## Density of states near the Fermi level and work function of films with (001) faces: calculated values

Calculations with revPBE in Quantum ESPRESSO were made for 13 films with (001) faces, and the density of states near the Fermi level and work function obtained from them are listed below. The atomic positions and cells had been relaxed with PBE before the present calculations were made.

| crystal | crystal structure | film | DOS within 0.2 eV of the Fermi level (states/eV per atom) | work function (eV) |
|---|---|---|---|---|
| TaC(001) | rock salt | 9.0 Å | 0.3 | 3.3 |
| Zr2HfCN2(001) | Immm | 9.8 Å | 0.4 | 2.4 |
| HfN(001) | rock salt | 4.5 Å | 0.5 | 2.7 |
| W2MoSi6(001) | C2/m | 8.9 Å | 0.5 | 4.0 |
| HfTaSi4(001) | – | 9 Å, Hf at the surface | 0.5 | 3.5 |
| NiSi(001) | – | 8 Å, Si at the surface | 0.5 | 4.4 |
| TiAl4(001) | Immm | 21.1 Å | 0.8 | 4.6 |
| TaSi2(001) | – | 9 Å, Ta at the surface | 0.8 | 4.2 |
| Zr2NiPt(001) | – | 8 Å, Pt at the surface | 0.9 | 4.1 |
| ZrNi(001) | – | 8 Å, Ni at the surface | 0.9 | 3.8 |
| IrRu(001) | Pmmn | 19.0 Å | 1.2 | 4.6 |
| Pd5Pt2(001) | – | 14 Å, Pt at the surface | 2.2 | 5.5 |
| Pd(001) | – | 14 Å, Pd at the surface | 2.3 | 4.9 |

The values of the density of states near the Fermi level spanned the range between TaC(001), with 0.3 states/eV per atom, and Pd(001), with 2.3 states/eV per atom. In most cases, a crystal with a higher density of states near the Fermi level than another also had a larger work function. An exception was found in ZrNi(001) and NiSi(001). Although the density of states near the Fermi level was higher for ZrNi(001) (0.9 states/eV per atom) than for NiSi(001) (0.5 states/eV per atom), the work function of ZrNi(001) was smaller: 3.8 eV against 4.4 eV. A further exception was Zr2NiPt(001). Its density of states near the Fermi level (0.9 states/eV per atom) was higher than that of TiAl4(001) (0.8 states/eV per atom), yet its work function (4.1 eV) was smaller than the 4.6 eV found for TiAl4(001). Splitting the table into the 3 crystals that contain hafnium and the rest gave mean values of the density of states near the Fermi level of 0.5 states/eV per atom and 1.0 states/eV per atom, respectively.